Listed below are 6 crystals of space group P4/mmm with their band gap and effective hole mass. All values were calculated with AM05, using SIESTA. Relaxation of the structures was done first, with PBE. As a rule, AM05 underestimates band gaps relative to measurement. Whether every one of these crystals can actually be made is not something these calculations reveal. Some are known only on paper.

| crystal | band gap (eV) | hole mass (mₑ) |
|---|---|---|
| KLiBr2 | 3.116 | 2.507 |
| ZrSnPb2O6 | 2.060 | 1.686 |
| KYTi2O6 | 1.535 | 1.411 |
| Ba2TiSnO6 | 1.518 | 1.132 |
| LiInBr2 | 1.215 | 0.764 |
| Cs2GePbI6 | 0.846 | 0.107 |

The crystals stand in one and the same order whether sorted by band gap or by effective hole mass. KLiBr2 has the largest band gap in the table, at 3.116 eV, and Cs2GePbI6 the smallest, at 0.846 eV.